## Calculated volume per atom, density and density of states near the Fermi level, crystals of two elements

7 crystals of two elements, each with its volume per atom, density and density of states near the Fermi level. The numbers come from my r2SCAN calculations in VASP 6.6.1.

| crystal | structure | volume per atom (Å³) | density (g/cm³) | DOS within 0.2 eV of the Fermi level (states/eV per atom) |
|---|---|---|---|---|
| IrTe2 | C2/m | 24.25 | 10.211 | 0.194 |
| PdSn4 | Ccce | 24.06 | 8.024 | 0.322 |
| GdO | zinc blende | 19.25 | 7.474 | 0.353 |
| Ti2Ag | I4/mmm | 17.11 | 6.587 | 0.578 |
| TiSi | P4/nmm | 15.04 | 4.193 | 0.938 |
| Al3Co | P4/mmm | 13.73 | 4.230 | 0.404 |
| Rh3Ru7 | P-6m2 | 13.63 | 12.382 | 0.977 |

The volume per atom is largest for IrTe2, with 24.25 Å³, and smallest for Rh3Ru7, with 13.63 Å³. Crystals with a higher density of states near the Fermi level mostly have a smaller volume per atom. Compare Ti2Ag and Al3Co. The density of states near the Fermi level of Ti2Ag is higher (0.578 states/eV per atom against 0.404 states/eV per atom), but its volume per atom, 17.11 Å³, is larger than that of Al3Co, 13.73 Å³.